## Crystals of four elements: shear modulus, volume per atom, transverse speed of sound and Poisson's ratio

This table lists the shear modulus, volume per atom, transverse speed of sound and Poisson's ratio of 10 crystals of four elements, as calculated with SevenNet-l3i5 in SevenNet 0.13.0.

| crystal | structure | shear modulus (GPa) | volume per atom (Å³) | transverse speed of sound (km/s) | Poisson's ratio |
|---|---|---|---|---|---|
| Ba2TiPbO6 | P4/mmm | 77.8 | 14.8 | 3.30 | 0.237 |
| YAlSi2O7 | C2 | 69.5 | 11.3 | 4.27 | 0.303 |
| Lu2ScAlO6 | R3 | 75.7 | 11.9 | 3.23 | 0.306 |
| BaSr3Cl4F4 | I4mm | 19.7 | 21.5 | 2.22 | 0.306 |
| Zn2Hg2Te3S | Pmm2 | 15.5 | 30.4 | 1.55 | 0.331 |
| Y2NiPtSb2 | P-4m2 | 35.0 | 22.9 | 2.07 | 0.338 |
| Zr2TiSiO8 | I-4m2 | 65.3 | 12.0 | 3.83 | 0.349 |
| TiAl9Ni2Pt3 | R3 | 37.6 | 15.8 | 2.32 | 0.361 |
| AlGaIn2S6 | R3 | 24.8 | 20.5 | 2.43 | 0.361 |
| VNi2Pd3Si3 | Amm2 | 41.2 | 13.3 | 2.28 | 0.395 |

Crystals with a larger volume per atom mostly have a lower transverse speed of sound. Compared with VNi2Pd3Si3, AlGaIn2S6 has the larger volume per atom (20.5 Å³ against 13.3 Å³), yet its transverse speed of sound, at 2.43 km/s against 2.28 km/s, is higher.

With 30.4 Å³, Zn2Hg2Te3S has the largest volume per atom listed, while YAlSi2O7 has the smallest at 11.3 Å³. A mean volume per atom of 12.5 Å³ is found for the 4 crystals that contain oxygen, against 20.7 Å³ for the others.